For this exercise we calculated the elastic constant C11, elastic constant C13 and elastic constant C33 of 19 crystals of space group R-3m with rev-vdW-DF2, using CP2K 2026.2, and collected the results in the table. No calculation is behind the mean atomic mass. The formula of each crystal determines it.

```
crystal   C11 (GPa)  C13 (GPa)  mean atomic mass (u)  C33 (GPa)
SrHfN2       325.76      68.20                    74        354
SrZrN2       309.92      68.81                    52        332
YGaN2        299.90      90.28                    47        323
SiGe         153.62      28.62                    50        162
CaHfAs2      141.50      48.64                    92        125
Ge2SeS       116.57      38.81                    64        102
Sb2S3         99.77      23.71                    68         45
Sb2Se3        88.40      23.28                    96         43
Bi2TeS2       81.31      25.04                   122         44
Hf3TiTe8      77.93      12.11                   134         37
Ga2Te2Se      72.21      27.94                    95         45
MgAl          70.57      34.15                    26         94
GeSn          65.21      24.16                    96         78
CdCl2         53.23      11.54                    61         23
CdBr2         47.43      10.45                    91         24
CdI2          41.10       7.78                   122         20
SrP2C         32.39      24.75                    40         58
SrAs2C        27.21      21.92                    62         48
CsSr4         18.39       1.94                    97         21
```

- Compare the elastic constant C13 with the elastic constant C11: where one is higher, the other is usually higher too.
- A counterexample is found in MgAl and Sb2S3: 34.15 GPa against 23.71 GPa in elastic constant C13, so MgAl has the higher elastic constant C13, but 70.57 GPa against 99.77 GPa in elastic constant C11, so its elastic constant C11 is lower.
- The elastic constant C11 is highest for SrHfN2, at 325.76 GPa, and lowest for CsSr4, at 18.39 GPa.